I ran TPSS calculations in VASP for 6 crystals that contain oxygen, and the table gives the resulting maximum atomic spin moment and degree of spin polarisation near the Fermi level. Structural relaxation was carried out separately, with LDA, prior to these calculations. The mean atomic mass follows from the formula alone and was not calculated.

| crystal | structure | max. spin moment of an atom (μB) | degree of spin polarisation (%) | mean atomic mass (u) |
|---|---|---|---|---|
| FeHO2 | Pmn2_1 | 0.912 | 99.87 | 22.21 |
| VO2 | fluorite | 1.095 | 100.00 | 27.65 |
| SrZrFe2O6 | P4/mmm | 0.981 | 80.00 | 38.65 |
| SrHfFe2O6 | P4/mmm | 0.945 | 82.48 | 47.38 |
| SrFe2PbO6 | P4/mmm | 2.774 | 22.70 | 50.25 |
| La2MnRuO6 | Fm-3m | 2.549 | 29.71 | 52.98 |

As a rule, though not without exceptions, a higher mean atomic mass goes together with a larger maximum atomic spin moment in this table. One departure from the trend: SrHfFe2O6 has a higher mean atomic mass than VO2 (47.38 u versus 27.65 u), while its maximum atomic spin moment is smaller (0.945 μB versus 1.095 μB). At the upper end of the maximum atomic spin moment values is SrFe2PbO6 with 2.774 μB. At the lower end is FeHO2 with 0.912 μB.